This table gathers density of states near the Fermi level and work function for 15 films with (001) faces. All of them came from LDA calculations run in VASP. Before these calculations, the crystal structures had been relaxed with PBE.

```
crystal        crystal structure                    film  DOS within 0.2 eV of the Fermi level (states/eV per atom)  work function (eV)
NbPS(001)                   Immm                  12.0 Å                                                       0.32               5.386
Te(001)                    Pm-3m                  16.0 Å                                                       0.63               4.869
InAs(001)              rock salt                  17.3 Å                                                       0.61               4.827
AlCo(001)                  P2_13                  11.5 Å                                                       1.14               4.761
Ta2NbGe6(001)               C222                   6.8 Å                                                       0.96               4.639
Ti3Al2Cu(001)               P2/m                   6.8 Å                                                       1.40               4.616
Pd2SiGe(001)              P2_1/m                   6.3 Å                                                       0.60               4.613
WMo(001)                  P2_1/m                  20.7 Å                                                       0.63               4.465
W(001)                       bcc                  20.7 Å                                                       0.71               4.415
TiSi2(001)                  Fddd                   4.3 Å                                                       0.81               4.226
Al5Cd(001)                  P2/m                  14.4 Å                                                       0.41               4.208
Mo(001)                      bcc                   6.3 Å                                                       1.30               4.148
Zr2Ag(001)                I4/mmm                  12.1 Å                                                       1.46               4.006
Na3HgPb2(001)                  –  8 Å, Pb at the surface                                                       0.41               3.621
Na3Ga2Hg(001)                  –  8 Å, Ga at the surface                                                       0.81               3.458
```

At one end of the range was NbPS(001), with a work function of 5.386 eV. At the other was Na3Ga2Hg(001), with 3.458 eV. Knowing the density of states near the Fermi level of a crystal here said little about its work function.